Below are calculated surface energy, band gap, mean nearest-neighbour distance and work function for 10 films that contain gallium. Method: PBE, program: VASP.

```
crystal,crystal structure,film,surface energy (J/m²),band gap (eV),mean nearest-neighbour distance (Å),work function (eV)
Ga3Sn(010),Cm,10.5 Å,0.3,0.00,2.591,4.00
LiGaAg2(110),Heusler,9.0 Å,0.7,0.00,2.721,4.11
GaSb(100),I-4m2,16.6 Å,0.3,0.00,2.855,4.22
Ga2SbP(11-20),R-3m,7.4 Å,0.5,0.00,2.569,4.25
GaIr2Pb(11-20),P-6m2,3.9 Å,0.8,0.00,2.534,4.29
GaAu(100),Pnma,6.2 Å,0.7,0.00,2.644,4.34
Ti3Al2Ga(001),P2/m,13.9 Å,1.7,0.00,2.780,4.37
GaCo2As(001),P2_1,9.4 Å,1.1,0.00,2.348,4.49
ScGaInN3(100),P2_1/m,16.7 Å,2.3,0.00,2.141,5.08
GaInN2(10-10),R-3m,3.7 Å,1.4,0.00,2.043,5.24
```

With work function values of 4.34 eV and 4.37 eV, GaAu(100) and Ti3Al2Ga(001) are almost level. Their surface energy is not, at 0.7 J/m² for GaAu(100) and 1.7 J/m² for Ti3Al2Ga(001). There is a rough trend. A larger work function usually comes with a higher surface energy. This does not hold for Ga2SbP(11-20) and LiGaAg2(110), though: the work function of Ga2SbP(11-20) is larger (4.25 eV compared with 4.11 eV), yet its surface energy is lower than that of LiGaAg2(110) (0.5 J/m² compared with 0.7 J/m²).